Results for crystals that contain gallium: minimum direct gaps

Calculations with PBEsol in SIESTA were made for 15 crystals that contain gallium, and the minimum direct gaps obtained from them are listed below. Before these calculations, the structures had been relaxed with a different method, LDA. The column with the mean atomic mass did not come from the calculations but from the formulas.

| crystal | minimum direct gap (eV) | mean atomic mass (u) |
|---|---|---|
| Lu2GaBiO6 (P-6m2) | 2.887 | 72.5 |
| Lu2AlGaO6 (P-6m2) | 3.201 | 54.3 |
| Lu2YGaO6 (P-6m2) | 3.241 | 60.5 |
| AlGa2N3 (P3m1) | 2.682 | 34.7 |
| GaInN2 (P3m1) | 0.411 | 53.1 |
| Al2GaInN4 (I-4) | 2.354 | 36.8 |
| GaIn5N6 (P31m) | 0.151 | 60.7 |
| Ga4Hg11P4Cl16 (C2/m) | 2.596 | 90.8 |
| Ga3AlN4 (P3m1) | 2.572 | 36.5 |
| Sc2GaInO6 (P-3m1) | 2.280 | 37.0 |
| Lu2ScGaO6 (P-6m2) | 2.858 | 56.1 |
| Lu2GaInO6 (P-6m2) | 2.353 | 63.0 |
| GaP (wurtzite) | 1.415 | 50.3 |
| Lu2GaInO6 (P-3m1) | 1.218 | 63.0 |
| Al2GaInO6 (P-3m1) | 2.947 | 33.5 |

The largest minimum direct gap in the table was that of Lu2YGaO6, 3.241 eV, and the smallest was that of GaIn5N6, 0.151 eV. The values of the minimum direct gap were scattered without a clear pattern when set against the mean atomic mass. Crystals that contain indium, of which there were 7, had a mean minimum direct gap of 1.673 eV, compared with 2.682 eV for all others. A similar mean atomic mass did not mean a similar minimum direct gap. The crystals Lu2YGaO6 and GaIn5N6 had a mean atomic mass of 60.5 u and 60.7 u, but a minimum direct gap of 3.241 eV and 0.151 eV. Not all of these crystals were necessarily possible to make. The calculations did not decide this, and some existed only on paper.